## The mean nearest-neighbour distance, formation energy and band gap of crystals that contain scandium

In this section we turn to 13 crystals that contain scandium, whose mean nearest-neighbour distance, formation energy and band gap were calculated with PW91 using SIESTA 5.4.2 and are set out in the table below.

```json
[
  {"crystal": "NaScNb2O6", "structure": "P4/mmm", "mean nearest-neighbour distance (Å)": 2.144, "formation energy (eV/atom)": -2.630, "band gap (eV)": 0.00},
  {"crystal": "ScAlO3", "structure": "R3c", "mean nearest-neighbour distance (Å)": 1.931, "formation energy (eV/atom)": -3.334, "band gap (eV)": 4.69},
  {"crystal": "Sc2TiBiO6", "structure": "R32", "mean nearest-neighbour distance (Å)": 2.010, "formation energy (eV/atom)": -2.718, "band gap (eV)": 0.00},
  {"crystal": "ScZnAlO4", "structure": "R3m", "mean nearest-neighbour distance (Å)": 1.950, "formation energy (eV/atom)": -2.948, "band gap (eV)": 3.31},
  {"crystal": "Sc2Si2O7", "structure": "C2/m", "mean nearest-neighbour distance (Å)": 1.727, "formation energy (eV/atom)": -3.343, "band gap (eV)": 4.34},
  {"crystal": "KScNb2O6", "structure": "P4/mmm", "mean nearest-neighbour distance (Å)": 2.149, "formation energy (eV/atom)": -2.676, "band gap (eV)": 0.00},
  {"crystal": "Sc3InN4", "structure": "P4/mmm", "mean nearest-neighbour distance (Å)": 2.243, "formation energy (eV/atom)": -1.601, "band gap (eV)": 0.35},
  {"crystal": "ScInN2", "structure": "P4/mmm", "mean nearest-neighbour distance (Å)": 2.308, "formation energy (eV/atom)": -0.965, "band gap (eV)": 0.31},
  {"crystal": "ScInN2", "structure": "R-3m", "mean nearest-neighbour distance (Å)": 2.291, "formation energy (eV/atom)": -1.013, "band gap (eV)": 1.83},
  {"crystal": "KScHfSnO6", "structure": "Pm", "mean nearest-neighbour distance (Å)": 2.086, "formation energy (eV/atom)": -2.700, "band gap (eV)": 2.37},
  {"crystal": "ScS", "structure": "rock salt", "mean nearest-neighbour distance (Å)": 2.607, "formation energy (eV/atom)": -2.033, "band gap (eV)": 0.00},
  {"crystal": "Sc9In2SnB3", "structure": "P-3m1", "mean nearest-neighbour distance (Å)": 2.527, "formation energy (eV/atom)": -0.518, "band gap (eV)": 0.00},
  {"crystal": "LiScNb2O6", "structure": "P4/mmm", "mean nearest-neighbour distance (Å)": 2.141, "formation energy (eV/atom)": -2.588, "band gap (eV)": 0.00}
]
```

The formation energy and the mean nearest-neighbour distance tend to go together: where the formation energy is higher, the mean nearest-neighbour distance is mostly larger as well. A departure from this tendency is seen for ScInN2 (P4/mmm) and ScS. Of the two, ScInN2 (P4/mmm) has the higher formation energy, -0.965 eV/atom compared with -2.033 eV/atom, whereas its mean nearest-neighbour distance, 2.308 Å, is smaller than the 2.607 Å of ScS. The mean nearest-neighbour distance increases throughout the series LiScNb2O6 2.141 Å, NaScNb2O6 2.144 Å, KScNb2O6 2.149 Å, in which one element descends its group of the periodic table.